### Volume per atom and density of crystals that contain lanthanum

For 8 crystals that contain lanthanum we calculated the volume per atom and density with MACE-MPA-0+D3(BJ) in MACE, and the table collects those values.

| crystal | structure | volume per atom (Å³) | density (g/cm³) |
|---|---|---|---|
| LaScAl2O6 | I-42m | 10.2 | 5.419 |
| LaYAl2O6 | I-42m | 10.6 | 5.934 |
| LaGaO3 | R-3c | 11.9 | 7.166 |
| La2CrFeO6 | R-3 | 12.2 | 6.566 |
| LaYSc2O6 | I-42m | 12.8 | 5.384 |
| NaLaAu4O8 | I-4 | 13.7 | 9.302 |
| LaCuSeO | P4/nmm | 17.6 | 7.023 |
| La2Te2S | R-3m | 34.6 | 5.430 |

If you try to match density against volume per atom, nothing systematic comes out here. Taking the mean atomic mass in u and dividing it by the volume per atom in Å³ gives the density, once we multiply by 1.6605 to express it in g/cm³. If you look at LaYSc2O6 and La2Te2S, the density is close, 5.384 g/cm³ versus 5.430 g/cm³, but the volume per atom is 12.8 Å³ versus 34.6 Å³, which is a clear difference.